We use UPET 0.3.1 with PET-MAD-S 1.6 to calculate the volume per atom and density of 18 crystals of space group P-3m1 that contain nitrogen. The table shows the results. The mean atomic mass does not come from the calculations. It follows directly from the chemical formula.

```
crystal   volume per atom (Å³)  density (g/cm³)  mean atomic mass (u)
Nb2VN3                   10.07            7.662                    46
Ti2VCN2                   9.44            5.473                    31
YAl5N6                    9.27            4.593                    26
Y2InN3                   13.96            6.633                    56
Al2GaN3                   8.61            5.326                    28
Al2BN3                    7.27            4.063                    18
ZrNb2N3                  11.29            7.822                    53
V3WN4                     8.96            9.100                    49
VMoN2                     9.35            7.765                    44
Hf2NbN3                  11.40           11.940                    82
Li2SnN2                   9.94            5.365                    32
Nb2CN                    10.99            7.998                    53
VWN2                      9.39           11.618                    66
Zr2NbN3                  11.72            7.497                    53
Zr4Mo2CN                 16.30            7.423                    73
HfW2N3                   10.67           15.260                    98
Ti2NbN3                   9.93            6.429                    38
Zr2MoN3                  11.45            7.742                    53
```

As a rule, the table shows a larger volume per atom for crystals whose mean atomic mass is higher. HfW2N3 does not follow this trend. Its mean atomic mass is higher than that of Zr2NbN3 (98 u against 53 u), but its volume per atom is smaller (10.67 Å³ against 11.72 Å³).

We find a further exception in V3WN4 and Ti2VCN2. Although V3WN4 has the higher mean atomic mass (49 u for V3WN4, 31 u for Ti2VCN2), its volume per atom of 8.96 Å³ is smaller than the 9.44 Å³ of Ti2VCN2. The largest volume per atom we find is that of Zr4Mo2CN, 16.30 Å³, and the smallest volume per atom is that of Al2BN3, 7.27 Å³.